Below are 10 crystals of three elements with their formation energy and minimum direct gap. The values come from calculations with MS-PBEl, run in VASP 6.6.1. The mean atomic mass comes from the chemical formula, not from the calculations.

```
crystal           mean atomic mass (u)  formation energy (eV/atom)  minimum direct gap (eV)
YAgO2 (P6_3/mmc)                    57                       −2.28                      3.1
NaScS2 (R-3m)                       33                       −1.82                      3.0
YCuO2 (P6_3/mmc)                    46                       −2.36                      2.9
ZrTiO4 (I-4m2)                      34                       −3.22                      2.9
YAuO2 (P6_3/mmc)                    79                       −2.22                      2.8
MgHfSe3 (R-3)                       88                       −1.25                      2.0
CsYO2 (P6_3/mmc)                    63                       −2.40                      1.8
MgSiSe3 (R-3)                       58                       −0.60                      1.5
GaB2P3 (Imm2)                       31                       −0.31                      1.1
Al4Sb3As (Amm2)                     69                       −0.26                      0.9
```

Most pairs of crystals follow one pattern. The one with the larger minimum direct gap has the lower formation energy. NaScS2 and CsYO2 go against this. The minimum direct gap of NaScS2 is larger, 3.0 eV against 1.8 eV. Yet its formation energy is higher, −1.82 eV/atom against −2.40 eV/atom. Al4Sb3As has the highest formation energy in the table, −0.26 eV/atom. ZrTiO4 has the lowest formation energy, −3.22 eV/atom.